**Calculated mean nearest-neighbour distance, density and formation energy for crystals that contain titanium**

We calculated the mean nearest-neighbour distance, density and formation energy of 16 crystals that contain titanium with LDA, using SIESTA 5.4.2, and list them in the table.

| crystal | structure | mean nearest-neighbour distance (Å) | density (g/cm³) | formation energy (eV/atom) |
|---|---|---|---|---|
| MgTiO3 | P4mm | 1.87 | 3.449 | −3.166 |
| TiAlO3 | R3c | 1.88 | 4.427 | −3.403 |
| TiSn2SeS5 | P3m1 | 2.54 | 4.589 | −0.793 |
| TiFe2O4 | spinel | 1.90 | 5.160 | −2.194 |
| NaTi3Se6 | P-3m1 | 2.57 | 5.250 | −1.238 |
| Ti4VC2N3 | R3m | 2.08 | 5.580 | −1.763 |
| TiGe | R-3m | 2.57 | 5.617 | 0.280 |
| Ti2NbSe6 | C2/m | 2.54 | 6.051 | −1.107 |
| Ti3Sn | P6_3/mmc | 2.85 | 6.434 | −0.360 |
| TiTaSe2S2 | C2/m | 2.46 | 6.479 | −1.242 |
| Ti3IrSi4 | Pm | 2.46 | 6.704 | −0.724 |
| TiTaSi2 | Cmmm | 2.54 | 8.104 | −0.462 |
| Ti3W | P2/m | 2.66 | 8.666 | −0.016 |
| Ti3Ta3Al2C4 | P-3m1 | 2.23 | 8.736 | −0.824 |
| TiTa2Nb2MoN6 | P-6 | 2.05 | 9.960 | −1.711 |
| HfTi2W3N6 | P3m1 | 2.15 | 12.740 | −1.496 |

Crystals with a larger mean nearest-neighbour distance tend to have a higher formation energy as well. Not every pair fits, however. Compared with Ti3IrSi4, NaTi3Se6 has the larger mean nearest-neighbour distance, 2.57 Å against 2.46 Å, and still its formation energy of −1.238 eV/atom is lower than the −0.724 eV/atom of Ti3IrSi4.

Volumes from LDA tend to be slightly smaller than measured ones, which makes the densities come out slightly too high.